Crystals of space group P4/mmm: volume per atom and density of states near the Fermi level

For 12 crystals of space group P4/mmm, the volume per atom and density of states near the Fermi level were calculated with WC using GPAW, and the results are given below. Unlike the other columns, the mean atomic mass is determined by the composition alone and does not come from the calculations.

```json
[
  {"crystal": "Na2Mg3P2S", "volume per atom (Å³)": 18.9, "mean atomic mass (u)": 26.61, "DOS within 0.2 eV of the Fermi level (states/eV per atom)": 0.192},
  {"crystal": "LiInS", "volume per atom (Å³)": 21.4, "mean atomic mass (u)": 51.27, "DOS within 0.2 eV of the Fermi level (states/eV per atom)": 0.305},
  {"crystal": "CuSnPF", "volume per atom (Å³)": 16.9, "mean atomic mass (u)": 58.06, "DOS within 0.2 eV of the Fermi level (states/eV per atom)": 0.139},
  {"crystal": "HfSiN2", "volume per atom (Å³)": 11.0, "mean atomic mass (u)": 58.65, "DOS within 0.2 eV of the Fermi level (states/eV per atom)": 0.400},
  {"crystal": "MgPd", "volume per atom (Å³)": 15.6, "mean atomic mass (u)": 65.36, "DOS within 0.2 eV of the Fermi level (states/eV per atom)": 0.312},
  {"crystal": "ZrGa5Co", "volume per atom (Å³)": 15.8, "mean atomic mass (u)": 71.25, "DOS within 0.2 eV of the Fermi level (states/eV per atom)": 0.376},
  {"crystal": "Ga2SbP", "volume per atom (Å³)": 20.2, "mean atomic mass (u)": 73.05, "DOS within 0.2 eV of the Fermi level (states/eV per atom)": 0.533},
  {"crystal": "NiAg", "volume per atom (Å³)": 13.6, "mean atomic mass (u)": 83.28, "DOS within 0.2 eV of the Fermi level (states/eV per atom)": 1.463},
  {"crystal": "CoAg", "volume per atom (Å³)": 13.8, "mean atomic mass (u)": 83.40, "DOS within 0.2 eV of the Fermi level (states/eV per atom)": 1.195},
  {"crystal": "Zr2NiPd", "volume per atom (Å³)": 17.0, "mean atomic mass (u)": 86.89, "DOS within 0.2 eV of the Fermi level (states/eV per atom)": 1.192},
  {"crystal": "FeNiPt2", "volume per atom (Å³)": 13.2, "mean atomic mass (u)": 126.17, "DOS within 0.2 eV of the Fermi level (states/eV per atom)": 1.165},
  {"crystal": "AgPt", "volume per atom (Å³)": 15.9, "mean atomic mass (u)": 151.48, "DOS within 0.2 eV of the Fermi level (states/eV per atom)": 0.696}
]
```

- Of all entries, NiAg has the highest density of states near the Fermi level, at 1.463 states/eV per atom, and CuSnPF the lowest, at 0.139 states/eV per atom.
- A tendency is seen for the density of states near the Fermi level to be higher where the mean atomic mass is higher.
- Against this tendency, the density of states near the Fermi level of AgPt (0.696 states/eV per atom) is lower than that of NiAg (1.463 states/eV per atom), even though the mean atomic mass of AgPt (151.48 u) is higher than that of NiAg (83.28 u).
- The 3 crystals that contain nickel have a mean density of states near the Fermi level of 1.273 states/eV per atom, the remaining ones a mean of 0.461 states/eV per atom.